### Table of band gaps: crystals of space group F-43m that contain oxygen

Below are calculated values of the band gaps for 12 crystals of space group F-43m that contain oxygen. The method throughout was HSE06, run in the unnamed code. The geometries used here come from an earlier relaxation with PBEsol. The mean atomic mass given in the table is simply taken from the formula of each crystal.

```
crystal     band gap (eV)  mean atomic mass (u)
ZrSiO4              6.389                 30.55
TiGeO4              6.135                 30.75
TiNi4SiO8           4.199                 31.34
SnSiO4              4.850                 35.13
TiNi4SnO8           2.757                 37.81
ZnCdNi4O8           0.000                 38.61
GeSnO4              3.893                 42.56
KEuHfCrO6           0.000                 51.75
HfGeO4              6.094                 52.52
Cu8SeSO2            2.468                 54.28
BaSrFeBiO6          0.000                 58.58
KEuHfWO6            0.000                 64.94
```

With a mean atomic mass of 51.75 u, KEuHfCrO6 is very near HfGeO4 at 52.52 u. The band gap is another matter: 0.000 eV against 6.094 eV. Where the mean atomic mass is higher, the band gap is mostly smaller, though not in every case. HfGeO4 goes against this: its mean atomic mass is higher than that of TiNi4SnO8 (52.52 u against 37.81 u), yet its band gap is larger (6.094 eV against 2.757 eV). The 3 crystals that contain germanium have a mean band gap of 5.374 eV, against 2.296 eV for the others.